### Calculated values: elastic constant C12 and mean nearest-neighbour distance of crystals of space group P-43m that contain selenium

Calculations with PBE, performed in VASP 6.6.1, provide the elastic constant C12 and mean nearest-neighbour distance of the 11 crystals of space group P-43m that contain selenium shown below.

| crystal | C12 (GPa) | mean nearest-neighbour distance (Å) |
|---|---|---|
| ZnCd3Se4 | 41 | 2.574 |
| Cd4TeSe3 | 37 | 2.717 |
| NbAg3Se4 | 9 | 2.548 |
| ZnHg3Se4 | 40 | 2.584 |
| Rb4SeS4 | 7 | 2.835 |
| Mg4TeSe3 | 36 | 2.634 |
| Zn3CdSe4 | 44 | 2.518 |
| NbAu3Se4 | 16 | 2.554 |
| Mg3ZnSe4 | 41 | 2.538 |
| Hg4Te3Se | 31 | 2.800 |
| Zn4TeSe3 | 42 | 2.520 |

A larger mean nearest-neighbour distance tends to go with a lower elastic constant C12, although the relation is not strict. Against this tendency, the elastic constant C12 of Cd4TeSe3 is higher than that of NbAg3Se4, 37 GPa as opposed to 9 GPa, even though Cd4TeSe3 has the larger mean nearest-neighbour distance of the two (2.717 Å as opposed to 2.548 Å). Although the mean nearest-neighbour distance of NbAg3Se4 (2.548 Å) is close to that of Mg3ZnSe4 (2.538 Å), the two crystals differ markedly in elastic constant C12, with 9 GPa and 41 GPa.